Summary of minimum direct gaps for crystals of space group R3m

The minimum direct gaps of 13 crystals of space group R3m were calculated with FLEUR MaX-R8.1 at the LDA (VWN) level and are collected in the table. The geometries used here come from an earlier relaxation with r2SCAN+D3(BJ). The mean atomic mass follows from the formula alone and needs no calculation.

| crystal | mean atomic mass (u) | minimum direct gap (eV) |
|---|---|---|
| BiSbTe3 | 142.71 | 0.2 |
| InTe | 121.21 | 0.2 |
| Sb2Te2Se | 115.54 | 0.4 |
| WSe2 | 113.93 | 1.6 |
| ScSbTe2Se | 100.18 | 1.0 |
| GaInTeSe | 97.78 | 0.4 |
| InSe | 96.90 | 0.2 |
| BiSbS3 | 85.38 | 0.5 |
| In2SeS | 85.17 | 0.4 |
| Ga2SeS | 62.62 | 1.0 |
| MoS2 | 53.36 | 1.7 |
| MgZnBrN | 45.90 | 1.3 |
| Al2SeS | 41.25 | 2.2 |

In Al2SeS 2.2 eV, Ga2SeS 1.0 eV, In2SeS 0.4 eV, where one element moves down its group, the minimum direct gap goes down at every step. The minimum direct gap generally runs against the mean atomic mass: where one is higher, the other is usually smaller.

Not every pair fits. WSe2 has a mean atomic mass of 113.93 u and In2SeS one of 85.17 u, yet the minimum direct gap of WSe2 (1.6 eV) is larger than that of In2SeS (0.4 eV). The mean minimum direct gap is 0.3 eV for the 4 crystals that contain indium and 1.1 eV for the others. Whether each of these crystals can actually be made is not something these calculations show. Some exist only on paper.